For 14 crystals that contain nitrogen, elastic constant C11, minimum optical phonon frequency and elastic constant C44 were calculated with PBEsol using the unnamed code. The results are listed below.

| crystal | structure | C11 (GPa) | min. optical phonon at Γ (cm⁻¹) | C44 (GPa) |
|---|---|---|---|---|
| NbRuCN | R3m | 594 | 187 | 23 |
| HfNbCN | P4/mmm | 564 | 175 | 147 |
| Zr3HfN4 | Pm-3m | 612 | 167 | 122 |
| Zr2HfTiN4 | P4/mmm | 617 | 166 | 129 |
| ZnSiN2 | R3m | 336 | 164 | 77 |
| Ti3NbCN3 | P4mm | 539 | 161 | 164 |
| Zr4CN3 | I4/mmm | 569 | 159 | 142 |
| Ti3N | P6_322 | 265 | 132 | 76 |
| Al2GaB3N6 | P3m1 | 423 | 104 | 114 |
| Hf3N4 | I-43d | 150 | 61 | 47 |
| Al5AsP3N | R3m | 135 | 60 | 37 |
| Y2Sc5GaN8 | P4/mmm | 363 | -143 | 140 |
| YGaN2 | P4/mmm | 328 | -263 | 102 |
| NbSi3N4 | Pm-3m | 365 | -322 | 55 |

The table shows a tendency for elastic constant C11 to be higher where minimum optical phonon frequency is higher. Ti3N and NbSi3N4 run against this tendency. Ti3N has the higher minimum optical phonon frequency, 132 cm⁻¹ against -322 cm⁻¹, yet its elastic constant C11 is lower: 265 GPa against 365 GPa. A similar minimum optical phonon frequency does not mean a similar elastic constant C11: ZnSiN2 and Ti3NbCN3 have 164 cm⁻¹ and 161 cm⁻¹, but 336 GPa and 539 GPa. The highest elastic constant C11 in the table belongs to Zr2HfTiN4 at 617 GPa, the lowest to Al5AsP3N at 135 GPa. The 3 crystals that contain zirconium have a mean elastic constant C11 of 599 GPa. The others average 369 GPa.

Where a phonon frequency in the table is negative, the mode is imaginary, and the structure is unstable in this form.